Overview of the maximum gap near the Fermi level and change in volume per atom of point defects in crystals that contain phosphorus

The following table contains calculated maximum gap near the Fermi level and change in volume per atom for 9 point defects in crystals that contain phosphorus. The calculations were done with PBE in Quantum ESPRESSO.

| crystal | crystal structure | defect | max. gap near the Fermi level (eV) | change in volume (%) |
|---|---|---|---|---|
| GaInAsP | R3m | 14.3% Zn | 0.2 | −1.984 |
| GaBP2 | R3m | 25% Si, +1% biaxial strain in the (0001) plane | 0.3 | 1.812 |
| AlB2SbP2 | P3m1 | Si-doped, cell of 24 atoms | 0.3 | −3.541 |
| Al4P3N | P-43m | Se-doped, cell of 32 atoms | 0.5 | 0.892 |
| Al2Ga2AsP3 | Amm2 | 25% Cd | 1.0 | 2.668 |
| AlInP2 | R3m | Ge-doped, cell of 28 atoms | 1.1 | −1.194 |
| Na3BP2 | P2_1/c | Ge-doped, cell of 24 atoms | 1.3 | 1.558 |
| AlP | zinc blende | Cd-doped, cell of 54 atoms | 1.5 | 0.782 |
| Li2PdP2O7 | Imma | N-doped, cell of 24 atoms | 2.6 | −2.695 |

In this set, the maximum gap near the Fermi level is largest for N-doped Li2PdP2O7 and smallest for GaInAsP with 14.3% Zn. For these crystals, knowing the change in volume per atom says little about the maximum gap near the Fermi level.